The table below lists the calculated surface energy, density of states near the Fermi level and work function of 11 films that contain niobium. All values were obtained with PBEsol in VASP 6.6.1.

```json
[
  {"crystal": "Nb2W5(001)", "crystal structure": "C2/m", "film": "10.5 Å", "surface energy (J/m²)": 3.7, "DOS within 0.2 eV of the Fermi level (states/eV per atom)": 0.86, "work function (eV)": 3.96},
  {"crystal": "Nb4C3(11-20)", "crystal structure": "R-3m", "film": "7.8 Å", "surface energy (J/m²)": 3.5, "DOS within 0.2 eV of the Fermi level (states/eV per atom)": 0.62, "work function (eV)": 3.70},
  {"crystal": "Nb2C(10-10)", "crystal structure": "CdI2 type", "film": "8.1 Å", "surface energy (J/m²)": 3.4, "DOS within 0.2 eV of the Fermi level (states/eV per atom)": 0.88, "work function (eV)": 3.35},
  {"crystal": "TaNb2N3(010)", "crystal structure": "Amm2", "film": "5.9 Å", "surface energy (J/m²)": 3.2, "DOS within 0.2 eV of the Fermi level (states/eV per atom)": 0.58, "work function (eV)": 4.18},
  {"crystal": "Nb2V2CN3(100)", "crystal structure": "Imm2", "film": "7.2 Å", "surface energy (J/m²)": 3.1, "DOS within 0.2 eV of the Fermi level (states/eV per atom)": 0.68, "work function (eV)": 4.11},
  {"crystal": "Hf2NbN3(001)", "crystal structure": "Immm", "film": "14.2 Å", "surface energy (J/m²)": 3.0, "DOS within 0.2 eV of the Fermi level (states/eV per atom)": 0.44, "work function (eV)": 3.56},
  {"crystal": "TaNbN(100)", "crystal structure": "P4/nmm", "film": "7.8 Å", "surface energy (J/m²)": 2.7, "DOS within 0.2 eV of the Fermi level (states/eV per atom)": 0.75, "work function (eV)": 3.73},
  {"crystal": "Ti2NbAl3(10-10)", "crystal structure": "P-3m1", "film": "7.8 Å", "surface energy (J/m²)": 2.1, "DOS within 0.2 eV of the Fermi level (states/eV per atom)": 0.89, "work function (eV)": 4.09},
  {"crystal": "NbGe2(001)", "crystal structure": "I4/mmm", "film": "8.5 Å", "surface energy (J/m²)": 1.4, "DOS within 0.2 eV of the Fermi level (states/eV per atom)": 0.38, "work function (eV)": 4.19},
  {"crystal": "NbVO4(110)", "crystal structure": "I4_1md", "film": "7.0 Å", "surface energy (J/m²)": 1.0, "DOS within 0.2 eV of the Fermi level (states/eV per atom)": 0.50, "work function (eV)": 5.29},
  {"crystal": "NbVS4(100)", "crystal structure": "Cmmm", "film": "16.4 Å", "surface energy (J/m²)": 0.5, "DOS within 0.2 eV of the Fermi level (states/eV per atom)": 0.73, "work function (eV)": 5.29}
]
```

Of all the entries, Nb2W5(001) reaches the highest surface energy, 3.7 J/m², whereas NbVS4(100) shows the lowest, 0.5 J/m². The work function and the surface energy largely run against each other, so a larger work function mostly comes with a lower surface energy. An exception is Nb2W5(001): its work function is larger than that of Hf2NbN3(001) (3.96 eV against 3.56 eV), yet its surface energy is higher (3.7 J/m² against 3.0 J/m²). For the 3 crystals that contain vanadium, the mean surface energy comes to 1.5 J/m², against 2.9 J/m² for all others. With an almost equal work function, 4.18 eV for TaNb2N3(010) and 4.19 eV for NbGe2(001), the two crystals still differ clearly in their surface energy: 3.2 J/m² against 1.4 J/m².